Using the unnamed code with r2SCAN+rVV10, the maximum atomic spin moment and gap between filled and empty levels were computed for 7 point defects in crystals that contain manganese. The table below summarises the results. Before these calculations, the structures had been relaxed using PBE.

```
crystal     crystal structure                               defect  max. spin moment of an atom (μB)  gap between filled and empty levels (eV)
Mn2TeSe                    Cm         Te vacancy, cell of 31 atoms                             4.341                                     1.222
Ba2MnO3                  C2/c           Ga-doped, cell of 24 atoms                             3.787                                     0.398
MnS                    Cmc2_1           As-doped, cell of 32 atoms                             4.083                                     0.390
Mn5O8                    C2/m            W-doped, cell of 26 atoms                             3.810                                     0.115
Ti2MnNiO6                  R3         Mn vacancy, cell of 39 atoms                             3.826                                     0.100
MnSe                     R-3m    Mn interstitial, cell of 29 atoms                             4.335                                     0.000
Li2MgMn3O8               R-3m  Mn-on-Li antisite, cell of 28 atoms                             3.793                                     0.000
```

- Within this table, the gap between filled and empty levels showed no consistent dependence on the maximum atomic spin moment.
- Averaged over the 4 crystals that contain oxygen, the gap between filled and empty levels was 0.153 eV, and over the remaining ones 0.537 eV.
- The gap between filled and empty levels of the Te vacancy in Mn2TeSe was 1.222 eV and that of the Mn interstitial in MnSe was 0.000 eV, a clear difference, while their maximum atomic spin moment was nearly equal at 4.341 μB and 4.335 μB.